We calculated the formation energy and band gap of 15 crystals that contain fluorine with PBE. The calculations were run in VASP 6.6.1. The results are in the table. The band gaps here come from PBE. These are usually smaller than measured band gaps.

| crystal | structure | formation energy (eV/atom) | band gap (eV) |
|---|---|---|---|
| InCoF4 | P-43m | -1.769 | 0.00 |
| TlBiF4 | P-42_1m | -2.221 | 3.73 |
| CsTlPb2F6 | R3 | -2.325 | 3.48 |
| Li3CoF6 | R-3 | -2.501 | 0.00 |
| Ba2MgF6 | P-3m1 | -3.599 | 5.16 |
| BaSrF4 | P4/mmm | -3.887 | 6.42 |
| Cs4NbPtF12 | P-3m1 | -2.616 | 0.00 |
| MgZnF4 | P-42_1m | -2.922 | 4.64 |
| Cs4NF | C2/m | -0.567 | 0.00 |
| NaLi2Ag2F5 | Imm2 | -2.017 | 0.93 |
| Ba2Ti2N3F3 | Cm | -2.101 | 0.00 |
| Sr2Ru2N3F3 | Fmm2 | -1.309 | 0.00 |
| Li2AgF3 | P-3m1 | -2.276 | 2.05 |
| KNaPdF4 | Fmm2 | -2.017 | 0.00 |
| BaMgF4 | P4/mmm | -3.462 | 5.09 |

There is a trend in the table. Crystals with a higher formation energy tend to have a smaller band gap. Compare TlBiF4 with Cs4NbPtF12. The formation energy is higher for TlBiF4 (-2.221 eV/atom) than for Cs4NbPtF12 (-2.616 eV/atom). But the band gap of TlBiF4 (3.73 eV) is larger than that of Cs4NbPtF12 (0.00 eV). Of the crystals in the table, 3 contain magnesium. On average, their band gap is 4.96 eV. For the remaining ones it is 1.38 eV.